**The maximum shift of a host atom and density of states near the Fermi level of point defects in crystals that contain hafnium**

The table below lists the maximum shift of a host atom and density of states near the Fermi level of 14 point defects in crystals that contain hafnium, all calculated with r2SCAN in the unnamed code.

| crystal | crystal structure | defect | max. shift of a host atom (Å) | DOS within 0.4 eV of the Fermi level (states/eV per atom) |
|---|---|---|---|---|
| Hf6O | P-31c | O interstitial, cell of 43 atoms | 0.015 | 0.50 |
| ZrHf5TiN7 | R3m | N vacancy (site 5 of 7), cell of 41 atoms | 0.035 | 0.33 |
| HfTi7N4 | Amm2 | N vacancy (site 1 of 3), cell of 23 atoms | 0.058 | 0.56 |
| Hf2AsP | P6_3/mmc | As vacancy, cell of 31 atoms | 0.063 | 0.32 |
| HfWN2 | P-6m2 | Hf-on-W antisite, cell of 36 atoms | 0.063 | 0.14 |
| Hf4TiC5 | R-3m | Ti vacancy, cell of 39 atoms | 0.092 | 0.24 |
| ZrHfTi2N2 | Cmmm | Zr vacancy, cell of 23 atoms | 0.093 | 0.55 |
| ZrHfN | Pmn2_1 | Hf vacancy, cell of 23 atoms | 0.131 | 0.52 |
| Hf2Ni2Si3 | Cmcm | Si vacancy (6-fold site), cell of 27 atoms | 0.132 | 0.42 |
| ZrHf2NbN4 | Cmmm | N vacancy (next to 4 Hf, 1 Nb and 1 Zr), cell of 31 atoms | 0.145 | 0.33 |
| HfMoN2 | P-6m2 | Hf vacancy, cell of 31 atoms | 0.155 | 0.50 |
| ZrHfTi2N4 | C2/m | Hf vacancy, cell of 31 atoms | 0.162 | 0.31 |
| HfTiN2 | C2 | Hf vacancy (site 3 of 3), cell of 35 atoms | 0.173 | 0.33 |
| ZrHfTaSe6 | – | Se vacancy (next to 2 Ta and 1 Zr), sheet, cell of 26 atoms | 0.519 | 0.33 |

The maximum shift of a host atom and the density of states near the Fermi level vary largely independently of each other across the table.